The table lists density, lattice parameter a and minimum direct gap for 9 crystals of space group I-4. All values were calculated with GFN1-xTB in tblite.

| crystal | density (g/cm³) | a (Å) | minimum direct gap (eV) |
|---|---|---|---|
| ZrSi4GeN8 | 4.11 | 6.827 | 2.09 |
| Si5GeN8 | 3.62 | 6.661 | 3.90 |
| ZrSi4C5 | 3.62 | 7.227 | 1.64 |
| Si4Ge5Sn | 4.14 | 9.098 | 0.91 |
| Ag2HgI4 | 5.89 | 6.393 | 3.27 |
| Si9Sn | 2.72 | 8.947 | 0.84 |
| Si5SnN8 | 4.03 | 6.706 | 2.78 |
| Si4GePbN8 | 5.13 | 6.813 | 2.44 |
| Si5CN8 | 3.31 | 6.507 | 3.19 |

Si5GeN8 has the largest minimum direct gap in the table: 3.90 eV. Si9Sn has the smallest: 0.84 eV. Sorting by minimum direct gap roughly reverses the order by lattice parameter a. The crystals with a larger minimum direct gap mostly show a smaller lattice parameter a. Si5GeN8 and Ag2HgI4 form an exception. Si5GeN8 has a larger minimum direct gap (3.90 eV against 3.27 eV). Its lattice parameter a is larger all the same (6.661 Å against 6.393 Å).